**Mean nearest-neighbour distance, minimum direct gap and formation energy of crystals that contain arsenic**

The table below holds calculated values of mean nearest-neighbour distance, minimum direct gap and formation energy for 12 crystals that contain arsenic. All of them come from HSE06 runs in the unnamed plane-wave code.

```
crystal      structure  mean nearest-neighbour distance (Å)  minimum direct gap (eV)  formation energy (eV/atom)
LuScAs2O8        I-4m2                                 1.77                    6.022                       -2.41
AlGaIn2As4         R3m                                 2.51                    0.786                       -0.43
Ba2MgAs2        Cmc2_1                                 2.93                    1.524                       -1.21
Ba2ZnAsN        P2_1/m                                 2.36                    1.423                       -0.82
Al3AgAs2Se2      P-4m2                                 2.47                    2.059                       -0.68
Sc3AgAs2Se2      P-4m2                                 2.61                    2.295                       -1.13
ZnBiAsSe           R3m                                 2.56                    0.635                       -0.33
MgBePb2As4         I-4                                 2.43                    0.378                       -0.15
Zn2GeSnAs4         I-4                                 2.48                    0.826                       -0.25
Ga3AuAs2Se2      P-4m2                                 2.47                    0.364                       -0.43
Al2CuAsTe2       I-4m2                                 2.53                    1.730                       -0.53
Al2CuAsS2        I-4m2                                 2.33                    2.024                       -0.83
```

In most pairs of crystals, the one with the higher formation energy has the smaller minimum direct gap. Compare Al3AgAs2Se2 with Ba2MgAs2: Al3AgAs2Se2 has the higher formation energy (-0.68 eV/atom versus -1.21 eV/atom) but the larger minimum direct gap (2.059 eV versus 1.524 eV). LuScAs2O8 shows the lowest formation energy, -2.41 eV/atom, and MgBePb2As4 the highest, -0.15 eV/atom.